Here I collect 11 crystals that contain tungsten together with their maximum zone-centre phonon frequency without LO shift and density. All values come from my own PET-OMAD-S+D3(BJ) calculations in UPET 0.3.1.

| crystal | structure | max. phonon at Γ, no LO shift (cm⁻¹) | density (g/cm³) |
|---|---|---|---|
| WSe2 | P6_3/mmc | 313 | 10.047 |
| W2MoSi6 | C222 | 432 | 9.060 |
| W2SeS3 | Pmm2 | 429 | 8.764 |
| W4TeS7 | P3m1 | 432 | 8.719 |
| WMoTe2S2 | Cm | 409 | 8.594 |
| WS2 | R3m | 431 | 8.342 |
| W2MoTeS5 | Cm | 440 | 7.861 |
| WSnO5 | Pm | 882 | 6.826 |
| KLaMgWO6 | F-43m | 873 | 6.588 |
| CaWO4 | I4_1/a | 904 | 6.406 |
| CrWO6 | Pm | 1050 | 4.755 |

If I compare two crystals from the table, the one with the higher maximum zone-centre phonon frequency without LO shift more often than not has the lower density. Compare W2MoSi6 and WMoTe2S2. The maximum zone-centre phonon frequency without LO shift is 432 cm⁻¹ for W2MoSi6 and 409 cm⁻¹ for WMoTe2S2, the density 9.060 g/cm³ and 8.594 g/cm³. Here the crystal with the higher maximum zone-centre phonon frequency without LO shift has the higher density, contrary to the trend. If we sort the table by density, CrWO6 comes at one end with 4.755 g/cm³ and WSe2 at the other with 10.047 g/cm³.